Below are the maximum zone-centre phonon frequency without LO shift and Debye temperature of 6 crystals that contain bromine. All values come from LDA calculations run in VASP 6.6.1.

| crystal | max. phonon at Γ, no LO shift (cm⁻¹) | elastic Debye temperature (K) |
|---|---|---|
| Li5Br2Cl3 (R-3m) | 401 | 371.79 |
| CsBa2PBr2 (P-6m2) | 240 | 169.21 |
| MgSn2Br6 (P-31m) | 220 | 170.05 |
| Cs2Sn2Br3Cl3 (Cm) | 212 | 165.25 |
| CuSbBr4 (P2/m) | 195 | 156.84 |
| CsPbBr2Cl (P4/mmm) | 153 | 142.95 |

There is a positive tendency: where the maximum zone-centre phonon frequency without LO shift is higher, the Debye temperature is usually higher. Compare CsBa2PBr2 and MgSn2Br6: the maximum zone-centre phonon frequency without LO shift is 240 cm⁻¹ for CsBa2PBr2 and 220 cm⁻¹ for MgSn2Br6, so CsBa2PBr2 has the higher maximum zone-centre phonon frequency without LO shift. Its Debye temperature is nevertheless lower, at 169.21 K against 170.05 K. Of the crystals in the table, Li5Br2Cl3 has the highest Debye temperature, at 371.79 K, and CsPbBr2Cl has the lowest Debye temperature, at 142.95 K. The 3 crystals that contain caesium have a mean Debye temperature of 159.14 K, against 232.89 K for the others.